**Outward shift of the neighbours and defect formation energy of point defects in crystals that contain oxygen: calculated values**

Each row of the table is one of 14 point defects in crystals that contain oxygen. The columns give outward shift of the neighbours and defect formation energy, calculated with PBE and the program CP2K 2026.2.

```
crystal    crystal structure                                                                                        defect  mean outward shift of neighbours (Å)  defect formation energy (eV)
HfSnO4                  Cmmm                                                           Hf-on-Sn antisite, cell of 24 atoms                                   0.0                          -6.3
SiGeSn2O8               Immm                                                           Si-on-Sn antisite, cell of 24 atoms                                  -0.2                          -2.3
ReTcO6                P4/mmm                                                           Re-on-Tc antisite, cell of 32 atoms                                   0.0                          -1.6
ZrHf2TiO8               Pmm2                                             Zr-on-Hf antisite (site 1 of 2), cell of 24 atoms                                   0.0                           0.4
ZrHf3O8                 P2/m                                             Zr-on-Hf antisite (site 1 of 2), cell of 24 atoms                                   0.0                           0.6
TaAsO5                  Pnma                                                     O vacancy (site 1 of 4), cell of 27 atoms                                  -0.3                           1.8
Ba2TiTaO6             P4/mmm                                                                  Ba vacancy, cell of 29 atoms                                   0.0                           3.2
GeSnO4                Pmn2_1                                                    O vacancy (next to 3 Ge), cell of 23 atoms                                   0.0                           3.8
HfTiPb2O6               P4mm                                           O vacancy (next to 1 Hf and 1 Ti), cell of 29 atoms                                   0.1                           4.8
TiO2                    Pnma                                                     O vacancy (3-fold site), cell of 23 atoms                                   0.0                           5.0
TaNbO5                  Amm2  O vacancy (next to 1 Nb and 1 Ta), +2.4% biaxial strain in the (001) plane, cell of 27 atoms                                   0.4                           5.5
BaZrO3                  Cmmm            O vacancy (site 2 of 2), +1.2% biaxial strain in the (110) plane, cell of 29 atoms                                   0.0                           6.5
ReO3               ReO3 type                                                                  Re vacancy, cell of 31 atoms                                   0.1                          11.4
ReWO6                 P4/mmm                                                                  Re vacancy, cell of 31 atoms                                   0.1                          12.6
```

The outward shift of the neighbours and the defect formation energy go roughly hand in hand here. A larger outward shift of the neighbours generally comes with a higher defect formation energy. An example against the trend is the Hf-on-Sn antisite in HfSnO4 compared with the O vacancy in TaAsO5. With 0.0 Å against -0.3 Å, the Hf-on-Sn antisite in HfSnO4 has the larger outward shift of the neighbours. Its defect formation energy, however, is lower: -6.3 eV against 1.8 eV. Of all the crystals, the Re vacancy in ReWO6 has the highest defect formation energy, with 12.6 eV. At the other end stands the Hf-on-Sn antisite in HfSnO4, with -6.3 eV. The mean defect formation energy depends on the group. It is -1.6 eV for the 3 crystals that contain tin. It is 4.6 eV for those that do not.

The defects are neutral. Their energies are for atoms exchanged with the pure elements.